Table of electron affinity and ionisation energy across films with (010) faces that contain phosphorus

For 11 films with (010) faces that contain phosphorus we calculated the electron affinity and ionisation energy with PBEsol, using VASP. The results are collected in the table below.

| crystal | crystal structure | film | electron affinity (eV) | ionisation energy (eV) |
|---|---|---|---|---|
| AlGaBP3(010) | Imm2 | 7.2 Å | 4.89 | 5.00 |
| Al3GaIn2As3P3(010) | Cm | 6.1 Å | 4.82 | 5.24 |
| SiGeP2(010) | Cm | 6.9 Å | 4.69 | 4.99 |
| Al5InP6(010) | Cm | 17.6 Å | 4.58 | 5.63 |
| AlGa4InAs2P4(010) | Cm | 11.9 Å | 4.44 | 5.21 |
| In6Sb2AsP3(010) | Cm | 19.5 Å | 4.36 | 4.69 |
| Al2Ga2SbAsP2(010) | Cm | 8.0 Å | 4.24 | 5.19 |
| Al3Ga3Sb2As3P(010) | Cm | 12.3 Å | 4.23 | 4.95 |
| Ga6As5P(010) | Cm | 17.9 Å | 4.14 | 4.93 |
| Al3GaP4(010) | Cm | 9.6 Å | 4.04 | 5.72 |
| Ga4SbAsP2(010) | Cm | 4.0 Å | 3.74 | 5.26 |

The highest ionisation energy in the table belongs to Al3GaP4(010), and the lowest ionisation energy belongs to In6Sb2AsP3(010). The ionisation energy and the electron affinity of these crystals do not follow each other in any clear way. With almost equal ionisation energy, 5.24 eV for Al3GaIn2As3P3(010) and 5.26 eV for Ga4SbAsP2(010), the two crystals still differ clearly in electron affinity, at 4.82 eV and 3.74 eV. Averaged over the 7 crystals that contain aluminium, the ionisation energy is 5.28 eV, compared with 4.97 eV for the remaining crystals.